**Table of volume per atom and density for crystals of two elements**

The volume per atom and density given here for 8 crystals of two elements came from OLYP+D3(BJ) calculations run in GPAW. The mean atomic mass in the table was not a result of the calculations but followed from the formula.

```
crystal,volume per atom (Å³),density (g/cm³),mean atomic mass (u)
CdSe (wurtzite),27.1,5.9,95.7
InAs (wurtzite),27.0,5.8,94.9
GaAs (wurtzite),21.9,5.5,72.3
SnS2 (CdI2 type),20.4,5.0,60.9
CuO (P4/nmm),10.7,6.2,39.8
TiO2 (P4_2/mnm),10.2,4.3,26.6
SiC (P6_3mc),9.8,3.4,20.0
MgB2 (P6/mmm),8.7,2.9,15.3
```

Where the volume per atom was larger, the density was mostly higher too. InAs and CuO did not fit this. The volume per atom of InAs was larger (27.0 Å³ against 10.7 Å³), but its density, 5.8 g/cm³, was lower than the 6.2 g/cm³ of CuO. Density was obtained as the mean atomic mass divided by the volume per atom. With the mass in u and the volume in Å³, the quotient was multiplied by 1.6605 to give g/cm³. Of all entries, CuO had the highest density, at 6.2 g/cm³, and MgB2 the lowest, at 2.9 g/cm³.